Calculated change in volume per atom and distance to the site's neighbours for point defects in crystals that contain sulfur

Calculations with PET-OMat-S in UPET were carried out for 9 point defects in crystals that contain sulfur, and the resulting change in volume per atom and distance to the site's neighbours are collected in the table.

| crystal | crystal structure | defect | change in volume (%) | mean distance to neighbours (Å) |
|---|---|---|---|---|
| Pb2SeS | P4/nmm | 12.5% P | -0.48 | 2.954 |
| RbLaS2 | R-3m | P-doped, cell of 28 atoms | 0.74 | 2.942 |
| Pb8SeS7 | P2/m | 12.5% Sb | -0.48 | 2.876 |
| YTlS2 | R-3m | 14.3% Sn | -0.05 | 2.775 |
| CrAgSeS | R3m | Sb-doped, cell of 28 atoms | 2.64 | 2.773 |
| CdZnS2 | Cmc2_1 | 25% Sb, −2% biaxial strain in the (10-10) plane | 0.76 | 2.761 |
| ZnS | P6_3mc | Sc-doped, cell of 32 atoms | 1.30 | 2.456 |
| Na2TiCuS4 | P-6m2 | 25% Cl | 2.00 | 2.387 |
| Cu2ZnSnS4 | I-4 | 12.5% Mn, −0.8% biaxial strain in the (001) plane | 1.08 | 2.372 |

The smallest distance to the site's neighbours is obtained for Cu2ZnSnS4 with 12.5% Mn (2.372 Å) and the largest distance to the site's neighbours for Pb2SeS with 12.5% P (2.954 Å). A larger change in volume per atom mostly goes together with a smaller distance to the site's neighbours in this table.

Exceptions exist, such as Sb-doped CrAgSeS compared with Cu2ZnSnS4 with 12.5% Mn. The change in volume per atom of Sb-doped CrAgSeS (2.64 %) is larger than that of Cu2ZnSnS4 with 12.5% Mn (1.08 %), but its distance to the site's neighbours (2.773 Å) is larger than 2.372 Å. When only the 3 crystals that contain zinc are considered, the mean distance to the site's neighbours is 2.530 Å. The rest average 2.784 Å.